# Calculated maximum atomic spin moments of crystals that contain selenium

Calculations with r2SCAN in VASP supplied the maximum atomic spin moments shown below for 12 crystals that contain selenium. All structures used here had first been relaxed with PBE+U. Unlike the other columns, the mean atomic mass comes from the formula rather than from the calculations.

| crystal | mean atomic mass (u) | max. spin moment of an atom (μB) |
|---|---|---|
| Li2MnSeO6 (Pnn2) | 24 | 2.8 |
| Cr3Ag2Se6O18 (P-1) | 39 | 2.9 |
| Fe2Se3O9 (P6_3/m) | 35 | 4.1 |
| Mn2Se3O9 (P6_3/m) | 35 | 3.9 |
| Mn2SeO5 (C2/m) | 34 | 4.5 |
| CsFeSe2O8 (P321) | 40 | 4.2 |
| Li2Mn3SeO8 (R-3m) | 28 | 4.0 |
| RbMnSe2O6 (P6_3mc) | 39 | 4.0 |
| Rb2FeSe2O6 (R-3m) | 44 | 3.7 |
| Li2V3SeO8 (R-3m) | 27 | 1.7 |
| MnNi2SeO6 (R3) | 35 | 4.5 |
| K2CoSe2O6 (C2/m) | 36 | 2.7 |

Averaged over the 3 crystals that contain lithium, the maximum atomic spin moment is 2.8 μB. The remaining crystals average 3.8 μB. Sorting the crystals by mean atomic mass leaves the maximum atomic spin moment without any clear pattern.